## Summary of formation energy, effective electron mass and mean nearest-neighbour distance for crystals that contain boron

Calculated values of formation energy, effective electron mass and mean nearest-neighbour distance are given below for 7 crystals that contain boron. All calculations used optB88-vdW and were run in VASP.

```json
[
  {"crystal": "AlBAsN", "structure": "Amm2", "formation energy (eV/atom)": -0.625, "electron mass (mₑ)": 0.558, "mean nearest-neighbour distance (Å)": 1.68},
  {"crystal": "GaBAsN", "structure": "Amm2", "formation energy (eV/atom)": -0.287, "electron mass (mₑ)": 0.297, "mean nearest-neighbour distance (Å)": 1.69},
  {"crystal": "AlBN2", "structure": "P-4m2", "formation energy (eV/atom)": -1.190, "electron mass (mₑ)": 0.424, "mean nearest-neighbour distance (Å)": 1.70},
  {"crystal": "InBAsN", "structure": "Amm2", "formation energy (eV/atom)": -0.110, "electron mass (mₑ)": 0.185, "mean nearest-neighbour distance (Å)": 1.74},
  {"crystal": "InBN2", "structure": "P-4m2", "formation energy (eV/atom)": -0.089, "electron mass (mₑ)": 0.150, "mean nearest-neighbour distance (Å)": 1.79},
  {"crystal": "CaPbB4C4", "structure": "I422", "formation energy (eV/atom)": -0.084, "electron mass (mₑ)": 0.304, "mean nearest-neighbour distance (Å)": 1.80},
  {"crystal": "GaBP2", "structure": "P-4m2", "formation energy (eV/atom)": -0.216, "electron mass (mₑ)": 0.260, "mean nearest-neighbour distance (Å)": 2.13}
]
```

At the top of the range for formation energy is CaPbB4C4, with -0.084 eV/atom. At the bottom is AlBN2, with -1.190 eV/atom. On the whole, crystals with a higher formation energy also have a larger mean nearest-neighbour distance. InBN2 and GaBP2 are an exception: the formation energy of InBN2 is higher (-0.089 eV/atom against -0.216 eV/atom), but its mean nearest-neighbour distance of 1.79 Å is smaller than that of GaBP2 (2.13 Å).

Whether each of these crystals can actually be prepared is not shown by such calculations, and some of them are purely hypothetical.